**Band gaps computed for crystals that contain oxygen**

Listed below are 10 crystals that contain oxygen with their band gaps, as calculated with PBEsol+D3 in PySCF. The geometries used here came from an earlier relaxation with PBEsol. The mean atomic mass was not a calculated result. It followed directly from the chemical formula.

```
crystal,mean atomic mass (u),band gap (eV)
Si2CO6 (C2),18,6.52
SiO2 (P3_121),20,6.23
CO2 (P3_121),15,6.19
SiO2 (rutile),20,5.18
Li2O (antifluorite),10,5.11
Si2N2O (Cmc2_1),20,4.93
MgO (rock salt),20,4.47
SnO2 (P3_221),50,1.76
AlBiO3 (cubic perovskite),57,1.38
SnO2 (rutile),50,0.71
```

The crystals with the larger band gap generally had the lower mean atomic mass. An exception was SiO2 (P3_121): its band gap of 6.23 eV was larger than the 5.11 eV of Li2O, yet its mean atomic mass, 20 u, was higher than that of Li2O, 10 u. Si2CO6 showed the largest band gap in the table (6.52 eV), while the smallest band gap, 0.71 eV, was found for SnO2 (rutile). For the 4 crystals that contain silicon, the mean band gap came to 5.71 eV. The remaining crystals averaged 3.27 eV.